Comparing films with (001) faces by ionisation energy, band gap and electron affinity

The table below lists the ionisation energy, band gap and electron affinity of 14 films with (001) faces, all calculated with PBEsol in VASP.

| crystal | crystal structure | film | ionisation energy (eV) | band gap (eV) | electron affinity (eV) |
|---|---|---|---|---|---|
| Na3AlP2(001) | Ibam | 4.5 Å | 2.9 | 0.744 | 2.2 |
| RbHgSe(001) | – | 7 Å, Rb at the surface | 2.9 | 0.943 | 2.0 |
| KVSe2(001) | C2/c | 5.2 Å | 4.0 | 0.229 | 3.7 |
| PbSe(001) | rock salt | 9.2 Å | 4.5 | 0.677 | 3.8 |
| MgZnO2(001) | – | 11 Å, Zn at the surface | 4.5 | 1.387 | 3.1 |
| Si(001) | diamond | 21.8 Å, H-capped | 4.8 | 0.680 | 4.1 |
| AgAsO2(001) | C2 | 18.9 Å | 5.2 | 2.238 | 2.9 |
| MgS(001) | rock salt | 15.5 Å | 5.5 | 2.763 | 2.7 |
| Ta3In3Se4O8(001) | – | 8 Å, Se at the surface | 5.9 | 0.344 | 5.5 |
| TiO2(001) | I4_1/amd | 19.1 Å | 6.2 | 1.367 | 4.9 |
| HfSnO4(001) | P2_1/c | 5.3 Å | 6.9 | 2.474 | 4.4 |
| Ti2GeSnO8(001) | Immm | 9.8 Å | 7.2 | 1.356 | 5.8 |
| ZrGeO4(001) | I4_1/a | 13.2 Å | 7.6 | 3.885 | 3.7 |
| Ta2ZnO6(001) | P4_2/mnm | 9.2 Å | 7.8 | 2.833 | 5.0 |

Look down the table and a trend appears: crystals whose electron affinity is larger usually have an ionisation energy that is higher. The trend does not hold for Ta3In3Se4O8(001) and ZrGeO4(001). With 5.5 eV against 3.7 eV, Ta3In3Se4O8(001) is the one whose electron affinity is larger, but its ionisation energy is lower (5.9 eV against 7.6 eV). Likewise, KVSe2(001) has a larger electron affinity than MgS(001) (3.7 eV and 2.7 eV respectively), yet its ionisation energy is lower: 4.0 eV, compared with 5.5 eV for MgS(001). Among the 8 crystals that contain oxygen, the mean electron affinity is 4.4 eV. The remaining crystals average 3.1 eV.